This log entry collects the density of states near the Fermi level and defect formation energy of 8 point defects in crystals that contain titanium, calculated at the PBEsol level in GPAW 26.7.0.

| crystal | crystal structure | defect | DOS within 0.4 eV of the Fermi level (states/eV per atom) | defect formation energy (eV) |
|---|---|---|---|---|
| ZrHfTiN3 | P3m1 | N interstitial, +1.5% biaxial strain in the (0001) plane, cell of 25 atoms | 0.32 | 3.4 |
| Ti2Ni | antifluorite | Ti-on-Ni antisite, cell of 24 atoms | 1.55 | 2.5 |
| TiNbSi4 | Amm2 | Ti vacancy, cell of 29 atoms | 0.32 | 2.1 |
| Ti5Si3C | P6_3/mcm | Si-on-C antisite, cell of 36 atoms | 0.56 | 1.5 |
| TiOsP | P-62m | Os vacancy, cell of 26 atoms | 0.61 | 0.8 |
| Ti2TaAl5 | P4/mmm | Al-on-Ta antisite, cell of 32 atoms | 0.52 | -0.1 |
| TiIrO4 | Cmmm | H interstitial, cell of 25 atoms | 0.32 | -0.5 |
| TiTaSi4 | Amm2 | Ti-on-Ta antisite, cell of 30 atoms | 0.39 | -1.0 |

Range of defect formation energy: from -1.0 eV for the Ti-on-Ta antisite in TiTaSi4 up to 3.4 eV for the N interstitial in ZrHfTiN3. Knowing the density of states near the Fermi level of a crystal here says little about its defect formation energy.